Table of Young's modulus, lattice parameter a and longitudinal speed of sound for crystals of the Cu3Au type that contain tin

The table lists 8 crystals of the Cu3Au type that contain tin. For each, it gives the Young's modulus, lattice parameter a and longitudinal speed of sound. All values were calculated with MACE-MPA-0 in MACE 0.3.16.

```
crystal,Young's modulus (GPa),a (Å),longitudinal speed of sound (km/s)
Ni3Sn,210,3.72,5.4
Pt3Sn,139,4.06,3.9
LaSn3,59,4.80,3.3
La3Sn,59,5.04,3.2
YSn3,49,4.72,3.5
SrSn3,48,4.88,3.1
CaSn3,47,4.77,3.3
NaSn3,37,4.74,3.2
```

The top value of the Young's modulus belongs to Ni3Sn: 210 GPa. The bottom value belongs to NaSn3: 37 GPa. A higher longitudinal speed of sound mostly goes with a higher Young's modulus. The link is not strict. CaSn3 and La3Sn break this trend. CaSn3 has the higher longitudinal speed of sound of the two, 3.3 km/s against 3.2 km/s. Yet its Young's modulus is lower: 47 GPa against 59 GPa.